**Volume per atom and density of crystals that contain copper**

We calculated the volume per atom and density of 9 crystals that contain copper with LDA, running the calculations in VASP. The table gathers the results. Unlike the other values, the mean atomic mass is simply worked out from the formula of each crystal.

```
crystal,structure,volume per atom (Å³),density (g/cm³),mean atomic mass (u)
CuI,P4/nmm,24.36,6.49,95.2
CuI,P6_3/mmc,26.17,6.04,95.2
CuSn,NiAs type,17.77,8.52,91.1
CdCu2GeSe4,I-42m,22.00,5.92,78.5
Cu3Ge,P-6m2,12.12,9.02,65.8
CuO,R-3m,8.78,7.52,39.8
CuO,WC type,8.87,7.45,39.8
CuO,Cc,10.30,6.41,39.8
Al3Cu,Cu3Au type,14.36,4.18,36.1
```

In this table, mean atomic mass and volume per atom tend to move in the same direction, with a higher mean atomic mass in most cases pairing with a larger volume per atom. The trend breaks for CuO (R-3m) and Al3Cu: CuO (R-3m) has a higher mean atomic mass (39.8 u, against 36.1 u for Al3Cu), but the volume per atom of CuO (R-3m) is smaller, at 8.78 Å³ against 14.36 Å³.